A look at mean nearest-neighbour distance, density and effective electron mass across crystals that contain hafnium

Here are 8 crystals that contain hafnium, and for each one we've got the mean nearest-neighbour distance, density and effective electron mass, computed with mBEEF using VASP.

```
crystal                mean nearest-neighbour distance (Å)  density (g/cm³)  electron mass (mₑ)
HfSnS4 (I-4)                                        2.3863              3.8                 0.6
MgSc2HfO6 (R3)                                      2.0503              5.5                 2.9
MgHfAl2O6 (R3)                                      1.8986              6.1                 1.1
HfZnCu2Se4 (I-4)                                    2.4522              6.2                 0.6
La2MgHfO6 (R3)                                      2.1185              7.4                 4.1
HfGeO4 (I4_1/amd)                                   1.7991              7.6                 0.5
Lu2MgHfO6 (R3)                                      2.0731              8.7                 0.5
HfRhAs (half-Heusler)                               2.5932             11.0                 0.2
```

The largest effective electron mass in the table belongs to La2MgHfO6, at 4.1 mₑ, and the smallest to HfRhAs, at 0.2 mₑ. Crystals with a higher density mostly have a smaller effective electron mass. La2MgHfO6 and HfSnS4 don't follow the trend. The density of La2MgHfO6 is 7.4 g/cm³, that of HfSnS4 3.8 g/cm³, yet La2MgHfO6 has the larger effective electron mass: 4.1 mₑ against 0.6 mₑ. Of the crystals listed, 4 contain magnesium. Their effective electron mass averages 2.1 mₑ, against 0.5 mₑ for the remaining ones.

These calculations don't show which of the crystals can be made. A few of them are known only on paper.